### A table of densities of states near the Fermi level for crystals that contain tantalum

For this part of the report we calculated the densities of states near the Fermi level of 16 crystals that contain tantalum using PBE in Quantum ESPRESSO 7.5, and the results are collected in the table. The geometries were relaxed first, using r2SCAN, and then kept fixed for these calculations. Only the mean atomic mass is not a calculated result here. It follows from the formula alone.

| crystal | structure | DOS within 0.2 eV of the Fermi level (states/eV per atom) | mean atomic mass (u) |
|---|---|---|---|
| Ta2MoC3 | P-3m1 | 0.422 | 82.3 |
| TaMo2N3 | P-3m1 | 0.567 | 69.1 |
| Ta4VN5 | P-6m2 | 0.065 | 84.5 |
| TaAl2Ru | I-4m2 | 0.451 | 84.0 |
| TaMoN | P4/nmm | 0.258 | 97.0 |
| Ta3W3C2N | P3 | 0.400 | 125.8 |
| Ta3Nb3C2N | P3 | 0.338 | 95.5 |
| Ta4Nb2N3 | Cm | 0.370 | 105.7 |
| TaNb | P4/nmm | 1.467 | 136.9 |
| TaNb3C2N2 | I4/mmm | 0.420 | 64.0 |
| TaNb3C2N2 | Pm | 0.521 | 64.0 |
| TaW2N3 | R32 | 0.461 | 98.4 |
| TaN | wurtzite | 0.196 | 97.5 |
| Zr2TaN3 | I4/mmm | 0.361 | 67.6 |
| TaW | P3m1 | 0.889 | 182.4 |
| Ta2WC3 | P-3m1 | 0.376 | 97.0 |

In this table we could not see any clear relation between the mean atomic mass and the density of states near the Fermi level. We split the table into the 11 crystals that contain nitrogen and the others. The mean density of states near the Fermi level is 0.360 states/eV per atom for the first group and 0.721 states/eV per atom for the second. The highest density of states near the Fermi level we found belongs to TaNb, at 1.467 states/eV per atom. The lowest belongs to Ta4VN5, at 0.065 states/eV per atom.